## Results for films with (110) faces that contain palladium: work function, density of states near the Fermi level and net spin moment per atom

Listed below are the calculated work function, density of states near the Fermi level and net spin moment per atom of 6 films with (110) faces that contain palladium. All values come from r2SCAN calculations carried out in VASP. The geometries used here come from a relaxation carried out beforehand with PBEsol.

```json
[
  {"crystal": "CoNiPd2(110)", "crystal structure": "Pmmm", "film": "8.5 Å", "work function (eV)": 4.8, "DOS within 0.2 eV of the Fermi level (states/eV per atom)": 0.94, "net moment per atom (μB)": 0.900},
  {"crystal": "MnPd(110)", "crystal structure": "CsCl type", "film": "17.4 Å", "work function (eV)": 4.5, "DOS within 0.2 eV of the Fermi level (states/eV per atom)": 0.43, "net moment per atom (μB)": 2.292},
  {"crystal": "Mn2CoPd(110)", "crystal structure": "P4/mmm", "film": "6.2 Å", "work function (eV)": 4.5, "DOS within 0.2 eV of the Fermi level (states/eV per atom)": 0.55, "net moment per atom (μB)": 2.442},
  {"crystal": "MnFeNiPd(110)", "crystal structure": "P4mm", "film": "7.6 Å", "work function (eV)": 4.4, "DOS within 0.2 eV of the Fermi level (states/eV per atom)": 0.55, "net moment per atom (μB)": 2.045},
  {"crystal": "Co2NiPd(110)", "crystal structure": "Pmmm", "film": "4.2 Å", "work function (eV)": 5.0, "DOS within 0.2 eV of the Fermi level (states/eV per atom)": 0.86, "net moment per atom (μB)": 1.281},
  {"crystal": "FePd(110)", "crystal structure": "P4/mmm", "film": "9.4 Å", "work function (eV)": 4.5, "DOS within 0.2 eV of the Fermi level (states/eV per atom)": 0.68, "net moment per atom (μB)": 1.789}
]
```

The largest net spin moment per atom in the table belongs to Mn2CoPd(110), at 2.442 μB, and the smallest to CoNiPd2(110), at 0.900 μB. Crystals with a larger net spin moment per atom tend to have a lower density of states near the Fermi level. An exception is found in Mn2CoPd(110) and MnPd(110): although the net spin moment per atom of Mn2CoPd(110) is larger (2.442 μB against 2.292 μB), its density of states near the Fermi level is higher than that of MnPd(110) (0.55 states/eV per atom against 0.43 states/eV per atom). Separating the 3 crystals that contain manganese from the rest gives a mean net spin moment per atom of 2.260 μB for the former and 1.323 μB for the latter.